The table lists 8 crystals that contain lithium with their density of states near the Fermi level and Fermi velocity. All values were calculated with WC in Elk. These calculations start from structures relaxed with a different method, PBEsol.

| crystal | DOS within 0.2 eV of the Fermi level (states/eV per atom) | mean Fermi velocity (×10⁵ m/s) |
|---|---|---|
| LiNiSO (R3m) | 0.588 | 2.7 |
| LiAl (Fd-3m) | 0.175 | 5.5 |
| Li2PdSb (F-43m) | 0.311 | 8.1 |
| LiAlAuPb (F-43m) | 0.420 | 9.1 |
| LiGaAgPt (F-43m) | 0.323 | 10.0 |
| LiGaAuPt (F-43m) | 0.329 | 10.0 |
| LiAg (CsCl type) | 0.296 | 10.2 |
| LiCd (Fd-3m) | 0.326 | 10.3 |

Here the Fermi velocity and the density of states near the Fermi level seem unrelated. Neither tracks the other in a clear way. The highest density of states near the Fermi level belongs to LiNiSO, at 0.588 states/eV per atom. The lowest belongs to LiAl, at 0.175 states/eV per atom.